The table lists the formation energy, band gap and volume per atom of 11 crystals of space group R3, calculated with PBEsol in Quantum ESPRESSO. The mean atomic mass is not a calculated result but follows from the formula.

| crystal | formation energy (eV/atom) | band gap (eV) | volume per atom (Å³) | mean atomic mass (u) |
|---|---|---|---|---|
| Mg4Si3GeSe12 | −0.56 | 0.296 | 21.33 | 60.09 |
| WGe3Pb3O12 | −1.64 | 3.633 | 17.09 | 63.96 |
| YIn3O6 | −2.14 | 2.001 | 13.08 | 52.94 |
| Na2VBiO6 | −1.69 | 1.101 | 12.85 | 40.19 |
| LiNb2AgO6 | −2.25 | 2.108 | 11.43 | 39.66 |
| MgZnSn2O6 | −1.88 | 1.971 | 11.40 | 42.31 |
| Sc3Ga3WO12 | −2.63 | 3.303 | 10.76 | 37.89 |
| Mg2HfTiO6 | −3.14 | 3.888 | 10.74 | 37.10 |
| TiV2RuO6 | −2.18 | 0.000 | 9.90 | 34.68 |
| Li7SbO6 | −1.88 | 3.701 | 9.23 | 19.02 |
| B6PN5 | −0.88 | 3.489 | 6.80 | 13.82 |

Crystals with a higher mean atomic mass mostly have a larger volume per atom as well, though not without exception. WGe3Pb3O12 has a higher mean atomic mass than Mg4Si3GeSe12 (63.96 u against 60.09 u), yet its volume per atom is smaller: 17.09 Å³ against 21.33 Å³. The volume per atom ranges from 6.80 Å³ for B6PN5 to 21.33 Å³ for Mg4Si3GeSe12. Measured band gaps are usually larger than those obtained with PBEsol.